# Oxygen-doped crystals: calculated change in volume per atom and distance to the site's neighbours

The values in the table below are the change in volume per atom and distance to the site's neighbours of 21 oxygen-doped crystals, calculated with LDA using VASP.

```
crystal,crystal structure,defect,change in volume (%),mean distance to neighbours (Å)
AlIn3N4,P3m1,"O-doped, cell of 32 atoms",0.66,2.17
AlInSbN,R3m,"O-doped, cell of 28 atoms",1.09,1.78
TaNbC2,P-6m2,"O-doped, cell of 32 atoms",-0.20,2.18
BN,wurtzite,"O-doped, cell of 36 atoms",0.58,1.65
WMo3N4,P-6m2,"O-doped, cell of 32 atoms",0.25,2.20
CuCl,Pa-3,"O-doped, cell of 32 atoms",-2.41,1.91
InN,wurtzite,"O-doped, cell of 36 atoms",0.54,2.21
MgGeN2,Pna2_1,"O-doped, cell of 32 atoms",1.27,2.00
MgB2,P6/mmm,"O-doped, cell of 24 atoms",3.65,1.80
ScAlInN3,P3m1,"O-doped, cell of 24 atoms",-0.06,2.20
ZnGeN2,R3m,"O-doped, cell of 28 atoms",1.73,2.06
Hf4C3N,Pm-3m,"O-doped, cell of 32 atoms",-0.35,2.33
WMoC2,P-3m1,"O-doped, cell of 36 atoms",-0.17,2.23
Mg2SiSnN4,I-4,"O-doped, cell of 32 atoms",0.77,1.71
MgSiN2,Pna2_1,"O-doped, cell of 32 atoms",1.27,1.80
In3SbP2,P3m1,"O-doped, cell of 24 atoms",-3.20,2.28
GaIn2N3,P3m1,"O-doped, cell of 36 atoms",0.31,2.12
Nb3B2,P4/mbm,"O-doped, cell of 30 atoms",0.27,2.13
Ga2InN3,P3m1,"O-doped, cell of 24 atoms",0.53,2.09
Ag2F,CdI2 type,"O-doped, cell of 27 atoms",-0.47,2.31
Ga2PN,P-4m2,"O-doped, cell of 32 atoms",0.68,2.13
```

The distance to the site's neighbours tends to move opposite to the change in volume per atom, in the sense that crystals whose change in volume per atom is larger mostly have a smaller distance to the site's neighbours. An example that does not follow the pattern is O-doped InN, whose change in volume per atom of 0.54 % exceeds the −2.41 % of O-doped CuCl, while the distance to the site's neighbours of O-doped InN (2.21 Å) is larger than that of O-doped CuCl (1.91 Å). O-doped ZnGeN2 is likewise out of line when set next to O-doped BN. It has the larger change in volume per atom of the two (1.73 %, against 0.58 % for O-doped BN), while its distance to the site's neighbours of 2.06 Å is larger than the 1.65 Å found for O-doped BN. Of all the crystals in the table, O-doped MgB2 has the largest change in volume per atom, at 3.65 %, while O-doped In3SbP2 has the smallest, at −3.20 %. Among the crystals that contain magnesium, of which there are 4, the mean change in volume per atom comes to 1.74 %. The other crystals have a mean of −0.01 %.